### Calculated maximum shift of a host atom, defect formation energy and outward shift of the neighbours of point defects in crystals that contain arsenic

The table below lists the maximum shift of a host atom, defect formation energy and outward shift of the neighbours of 6 point defects in crystals that contain arsenic, as calculated with PBEsol in the unnamed plane-wave code.

```
crystal     crystal structure                                             defect  max. shift of a host atom (Å)  defect formation energy (eV)  mean outward shift of neighbours (Å)
CuAsS                    Pnma                 Cu-on-S antisite, cell of 24 atoms                            0.3                          2.72                                   0.1
Rb3As5O9                 P31m                       Rb vacancy, cell of 33 atoms                            0.4                          4.14                                   0.1
AlGa4As4P                  Cm  Al-on-Ga antisite (site 2 of 4), cell of 30 atoms                            0.0                         -0.25                                   0.0
AlGaAsN                  P3m1                Al-on-Ga antisite, cell of 36 atoms                            0.1                         -1.13                                  -0.1
In4As2PN                  R3m                        P vacancy, cell of 31 atoms                            0.8                          1.81                                  -0.2
Ga3In3As5P                 R3         As vacancy (site 3 of 3), cell of 23 atoms                            1.1                          2.78                                  -0.3
```

As a rule, though not always, the crystals whose maximum shift of a host atom is larger are also those whose defect formation energy is higher. Not every pair fits, however. For the Al-on-Ga antisite in AlGaAsN and the Al-on-Ga antisite in AlGa4As4P the maximum shift of a host atom is 0.1 Å and 0.0 Å, and the defect formation energy is -1.13 eV and -0.25 eV, so the larger maximum shift of a host atom here goes with the lower defect formation energy. Dividing the table into the 3 crystals that contain gallium and those that do not gives mean defect formation energy values of 0.47 eV and 2.89 eV respectively. Of all the crystals listed, the Rb vacancy in Rb3As5O9 has the highest defect formation energy (4.14 eV) and the Al-on-Ga antisite in AlGaAsN the lowest (-1.13 eV).

Defect energies here refer to neutral defects, where atoms are exchanged with the pure elements.